Here we look at 9 crystals that contain indium. Their longitudinal speed of sound, Debye temperature, mean nearest-neighbour distance and Poisson's ratio were calculated with MACE-MPA-0 in MACE and are given in the table.

```
crystal      structure  longitudinal speed of sound (km/s)  elastic Debye temperature (K)  mean nearest-neighbour distance (Å)  Poisson's ratio
YScInN3           Imm2                                7.13                         581.44                               2.3092             0.24
YScIn2N4          P2/m                                6.11                         486.96                               2.3278             0.26
YInN2             R-3m                                5.81                         443.25                               2.4003             0.28
ScInFeS4          Imma                                5.38                         310.49                               2.4124             0.35
Ga3InSbP3          R3m                                4.91                         308.36                               2.4710             0.28
GaIn6P7             R3                                4.96                         292.25                               2.5202             0.31
AlIn3SbAs2P         Pm                                4.20                         237.37                               2.5612             0.32
In4BiSbP2          R3m                                3.40                         168.55                               2.6627             0.36
GaIn4Sb3As2        R3m                                3.65                         199.08                               2.7185             0.31
```

Of the crystals in the table, GaIn4Sb3As2 has the largest mean nearest-neighbour distance, at 2.7185 Å, and YScInN3 has the smallest mean nearest-neighbour distance, at 2.3092 Å. Crystals with a larger mean nearest-neighbour distance mostly have a lower Debye temperature. Not every pair fits. GaIn4Sb3As2 has a mean nearest-neighbour distance of 2.7185 Å and In4BiSbP2 one of 2.6627 Å, so the mean nearest-neighbour distance of GaIn4Sb3As2 is larger, but the Debye temperature of GaIn4Sb3As2 is higher: 199.08 K, compared with 168.55 K for In4BiSbP2.